Density, lattice parameter a, Drude plasma energy and density of states near the Fermi level for a set of crystals with the bcc structure

Listed here are the density, lattice parameter a, Drude plasma energy and density of states near the Fermi level of 9 crystals with the bcc structure. All values were obtained from r2SCAN calculations run in VASP 6.6.1.

| crystal | density (g/cm³) | a (Å) | Drude plasma energy (eV) | DOS within 0.2 eV of the Fermi level (states/eV per atom) |
|---|---|---|---|---|
| Cr | 7.7 | 2.8198 | 7.2 | 0.614 |
| Fe | 7.9 | 2.8604 | 7.0 | 0.749 |
| Mo | 10.2 | 3.1534 | 8.6 | 0.564 |
| Nb | 8.4 | 3.3197 | 9.2 | 1.463 |
| Li | 0.5 | 3.4796 | 6.9 | 0.438 |
| Tl | 11.3 | 3.9147 | 8.4 | 0.458 |
| Pb | 11.2 | 3.9508 | 9.8 | 0.571 |
| La | 6.0 | 4.2561 | 5.1 | 2.744 |
| K | 0.8 | 5.3459 | 4.3 | 0.702 |

- Of all entries, Pb has the highest Drude plasma energy, at 9.8 eV, while K has the lowest Drude plasma energy, at 4.3 eV.
- On the whole, density increases along with Drude plasma energy: where the Drude plasma energy is higher, the density is usually higher too.
- Exceptions exist, such as Nb compared with Tl. The Drude plasma energy of Nb (9.2 eV) is higher than that of Tl (8.4 eV), but its density (8.4 g/cm³) is lower than 11.3 g/cm³.
- Although the Drude plasma energy is nearly equal for Fe (7.0 eV) and Li (6.9 eV), their density differs clearly: 7.9 g/cm³ against 0.5 g/cm³.